Band gaps of crystals of three elements

Calculation setup: HSE03, code unnamed. The table gives band gaps for 14 crystals of three elements. Structures were not relaxed at this level but taken from a PBE relaxation. The average atomic mass column is taken from the chemical formula, not computed.

```
crystal                band gap (eV)  mean atomic mass (u)
HfSn3O8 (C2/m)                  3.12                    55
AlGa3O6 (Cm)                    4.07                    33
PdPtTe2 (P-3m1)                 0.00                   139
Al3InSb4 (R3m)                  1.14                    85
In2PN (R3m)                     0.00                    69
Al2In3P5 (R3m)                  1.82                    55
ZrCoBi (half-Heusler)           1.16                   120
AgBiO2 (P6_3/mmc)               1.50                    87
ZrHf3O8 (P2/m)                  5.10                    63
Ti3GeO8 (C2/m)                  2.68                    29
Ga2CdSe4 (I-4)                  2.07                    81
Mg3CdO4 (P3m1)                  2.39                    31
ZnSiO3 (Cm)                     2.19                    28
NbFeSb (half-Heusler)           1.11                    90
```

Mean band gap: 3.01 eV for the 7 crystals that contain oxygen, 1.04 eV for the remaining ones. Sorting by mean atomic mass roughly reverses the order by band gap, with a higher mean atomic mass usually meaning a smaller band gap. Compare ZrHf3O8 with ZnSiO3: mean atomic mass 63 u against 28 u, so ZrHf3O8 has the higher mean atomic mass. Its band gap, 5.10 eV, is still larger than the 2.19 eV of ZnSiO3. A further exception is ZrCoBi against In2PN. ZrCoBi has 120 u for mean atomic mass and In2PN has 69 u, so ZrCoBi has the higher mean atomic mass, while the band gap of ZrCoBi (1.16 eV) is larger than that of In2PN (0.00 eV).